Here we have 9 crystals of space group I4/mmm. Their lattice parameter a and density of states near the Fermi level were computed with PBE+rVV10L, using VASP 6.6.1.

| crystal | a (Å) | DOS within 0.2 eV of the Fermi level (states/eV per atom) |
|---|---|---|
| Al4Cu | 2.838 | 0.347 |
| Al4Pt | 2.856 | 0.389 |
| Al2Ga | 2.911 | 0.412 |
| Hf2Au | 3.231 | 0.360 |
| GaIn2 | 3.301 | 0.411 |
| WGe2 | 3.337 | 0.287 |
| Sn4As | 3.611 | 0.561 |
| Bi4As | 3.794 | 0.651 |
| NbAl3 | 3.844 | 0.136 |

Knowing the density of states near the Fermi level of a crystal here tells you little about its lattice parameter a. At one end of the density of states near the Fermi level range we find Bi4As with 0.651 states/eV per atom, and at the other end NbAl3 with 0.136 states/eV per atom.